### Crystals of three elements compared by elastic constant C11, maximum zone-centre phonon frequency without LO shift, elastic constant C12 and elastic constant C33

Calculations with MACE-MPA-0 in MACE supplied the elastic constant C11, maximum zone-centre phonon frequency without LO shift, elastic constant C12 and elastic constant C33 for the 14 crystals of three elements listed here.

| crystal | structure | C11 (GPa) | max. phonon at Γ, no LO shift (cm⁻¹) | C12 (GPa) | C33 (GPa) |
|---|---|---|---|---|---|
| CoNiMo | I4mm | 314.4 | 212.5 | 101.2 | 218.28 |
| GaInSe3 | R3c | 51.3 | 205.6 | 74.6 | 50.94 |
| SnPb4Se5 | I4/mmm | 71.4 | 162.3 | 44.3 | 99.87 |
| TaNb5N6 | P-6m2 | 603.2 | 621.3 | 205.0 | 576.06 |
| CaZr2Pb2 | P4/nmm | 57.2 | 143.5 | 53.0 | 102.93 |
| PbBiO2 | P6_3/mmc | 84.6 | 431.5 | 42.5 | 229.21 |
| GaAuTe2 | R3m | 51.5 | 197.4 | 31.3 | 62.64 |
| MgZn4S5 | I-4m2 | 116.1 | 372.4 | 29.0 | 90.61 |
| SrAlSn | P6_3/mmc | 94.8 | 271.0 | 34.0 | 49.94 |
| GaIn6P7 | R3m | 113.0 | 336.2 | 48.3 | 122.83 |
| Fe2Co3Ni3 | P4mm | 232.1 | 246.8 | 148.2 | 251.21 |
| Y2SeC | R-3m | 188.8 | 363.7 | 56.3 | 189.53 |
| MgHfSi | P6_3/mmc | 172.4 | 401.0 | 72.8 | 162.76 |
| CsAsO2 | P6_3/mmc | 126.2 | 344.6 | 49.2 | 128.55 |

The highest elastic constant C11 in the table belongs to TaNb5N6 (603.2 GPa), the lowest to GaInSe3 (51.3 GPa). There is a general tendency for the elastic constant C33 to be higher where the elastic constant C11 is higher.

The trend fails for CsAsO2 against PbBiO2: CsAsO2 leads in elastic constant C11 (126.2 GPa against 84.6 GPa), but its elastic constant C33 is lower (128.55 GPa against 229.21 GPa). One more counterexample is found in SrAlSn and CaZr2Pb2. Even though SrAlSn has the higher elastic constant C11 of the two (94.8 GPa versus 57.2 GPa), the elastic constant C33 of SrAlSn is lower, at 49.94 GPa compared with 102.93 GPa.